The table below holds 18 crystals that contain niobium. Its columns give the shortest interatomic distances. The values come from calculations with PBEsol in the unnamed code. Mean atomic mass needs no calculation of the crystal. The formula fixes it.

| crystal | mean atomic mass (u) | shortest distance (Å) |
|---|---|---|
| NbRu (P2/m) | 96.99 | 2.67 |
| NbGa3 (I4/mmm) | 75.52 | 2.67 |
| Nb3Sn (Pm-3n) | 99.36 | 2.63 |
| NbAs (I4_1md) | 83.91 | 2.60 |
| Nb5Si3 (P6_3/mcm) | 68.60 | 2.59 |
| Nb3Au (Pm-3n) | 118.92 | 2.59 |
| Nb4GaSe8 (F-43m) | 82.55 | 2.43 |
| NbC (rock salt) | 52.46 | 2.23 |
| Nb2AsC (P6_3/mmc) | 68.19 | 2.21 |
| LiNbO2 (P6_3/mmc) | 32.96 | 2.10 |
| NbO2 (rutile) | 41.63 | 2.01 |
| LaNbN3 (R3c) | 54.77 | 2.01 |
| AgNbO3 (cubic perovskite) | 49.75 | 1.98 |
| NaNbO3 (cubic perovskite) | 32.78 | 1.97 |
| CsNbN2 (Fd-3m) | 63.46 | 1.92 |
| LaNbO4 (I4_1/a) | 49.30 | 1.87 |
| Nb2O5 (C2/c) | 37.97 | 1.80 |
| NbB2 (P6/mmm) | 38.18 | 1.79 |

- A higher mean atomic mass usually means a larger shortest interatomic distance in this table. The link is a tendency, not an exact one.
- An exception appears with CsNbN2 and LiNbO2. Of the two, CsNbN2 has the higher mean atomic mass: 63.46 u versus 32.96 u. Its shortest interatomic distance, however, is smaller: 1.92 Å versus 2.10 Å.
- Among the crystals that contain oxygen, 6 in all, the mean shortest interatomic distance is 1.96 Å. Among the remaining ones it is 2.36 Å.